Computed maximum shift of a host atom and defect formation energy for a set of point defects in crystals that contain silicon

This table summarises the maximum shift of a host atom and defect formation energy of 12 point defects in crystals that contain silicon. Each value comes from a PET-OMat-S calculation run in UPET 0.3.1.

| crystal | crystal structure | defect | max. shift of a host atom (Å) | defect formation energy (eV) |
|---|---|---|---|---|
| Mg2SiGeO6 | R3 | Mg-on-Si antisite, cell of 40 atoms | 0.2 | 5.3 |
| Mg4SiSnO8 | P2/m | Si-on-Mg antisite (6-fold site), cell of 28 atoms | 0.5 | 4.9 |
| Si5PbC6 | Cm | C vacancy (site 5 of 6), cell of 23 atoms | 0.1 | 3.6 |
| HfTi3Si8 | Amm2 | Ti vacancy (site 2 of 2), cell of 35 atoms | 0.1 | 3.1 |
| SiGe | Cm | Si vacancy (site 5 of 5), cell of 29 atoms | 0.6 | 3.1 |
| SiGe2Sn3N8 | Imm2 | N interstitial, cell of 29 atoms | 0.5 | 2.8 |
| SiSn | Cm | Si interstitial, cell of 25 atoms | 1.6 | 2.3 |
| Si5Sn3 | Cmm2 | Sn vacancy (next to 3 Si and 1 Sn), cell of 31 atoms | 0.8 | 2.2 |
| Co3PdSi4 | R3 | Pd-on-Si antisite (next to 6 Co, 1 Pd and 6 Si), cell of 32 atoms | 0.2 | 0.6 |
| Si3Ge3C2 | R3m | Ge vacancy (next to 1 C), cell of 31 atoms | 0.5 | 0.1 |
| SiGe2Sn | R3m | Sn-on-Si antisite (site 2 of 2), cell of 32 atoms | 0.2 | -0.1 |
| Hf2Si | I4/mcm | H interstitial, cell of 25 atoms | 0.0 | -0.6 |

The defect formation energy does not appear to follow the maximum shift of a host atom in any consistent way here. The Mg-on-Si antisite in Mg2SiGeO6 tops the table for defect formation energy with 5.3 eV, while the H interstitial in Hf2Si comes last with -0.6 eV. Only neutral defects are considered, and atoms added or removed are exchanged with the pure elements.